Computed values for crystals that contain silver: minimum optical phonon frequency and maximum zone-centre phonon frequency without LO shift

Calculated minimum optical phonon frequency and maximum zone-centre phonon frequency without LO shift are given for 9 crystals that contain silver. The calculations were done with PET-OMat-S in UPET.

```
crystal            min. optical phonon at Γ (cm⁻¹)  max. phonon at Γ, no LO shift (cm⁻¹)
GaIn3Ag3Au (Amm2)                            24.94                                   154
In2Cu3Ag3 (Pmm2)                             67.65                                   188
Cd3CoAgRu3 (P4mm)                            71.43                                   206
NbCo2Ag (Heusler)                           177.55                                   221
Co2Cu2Ag (R-3m)                              50.62                                   290
AlGaAg2Te4 (Pc)                              27.56                                   303
ZrAgS2 (R3m)                                 33.74                                   304
AgGaS2 (I-42d)                               35.85                                   333
ScAgS2 (P3m1)                                45.53                                   341
```

For these crystals, the maximum zone-centre phonon frequency without LO shift cannot be told from the minimum optical phonon frequency. No clear relation is found. The minimum optical phonon frequency ranges from 24.94 cm⁻¹ for GaIn3Ag3Au to 177.55 cm⁻¹ for NbCo2Ag. Of these crystals, 3 contain cobalt. Their mean minimum optical phonon frequency is 99.87 cm⁻¹. For the others, it is 39.21 cm⁻¹.